**Computed volume per atom and density for crystals of space group P-1**

Below are 14 crystals of space group P-1. Their volume per atom and density were calculated with PBEsol. The program was VASP. The mean atomic mass was not calculated. It is taken from the formula.

```
crystal     mean atomic mass (u)  volume per atom (Å³)  density (g/cm³)
MgH2                           9                  11.2             1.30
B                             11                   6.6             2.70
SrSiH6                        15                   9.5             2.65
Al                            27                  16.6             2.70
YAl3N4                        28                  11.7             3.99
K8MgZn7F24                    31                  13.3             3.92
Cu                            64                  11.4             9.29
Zn15Ni4                       64                  13.1             8.10
Ge                            73                  18.4             6.54
PtS2                          86                  20.4             7.05
BiS2                          91                  23.7             6.39
TiTe2                        101                  25.4             6.61
Ag                           108                  16.7            10.73
Tl                           204                  28.7            11.84
```

As a rule, a larger volume per atom goes with a higher mean atomic mass in this table. Compare Al with Cu. Al has a volume per atom of 16.6 Å³, Cu one of 11.4 Å³. Still, Al has a lower mean atomic mass, with 27 u against 64 u. The volume per atom of Al is 16.6 Å³, close to the 16.7 Å³ of Ag. Yet the mean atomic mass of Al is 27 u, while that of Ag is 108 u. The volume per atom ranges from 6.6 Å³ for B to 28.7 Å³ for Tl.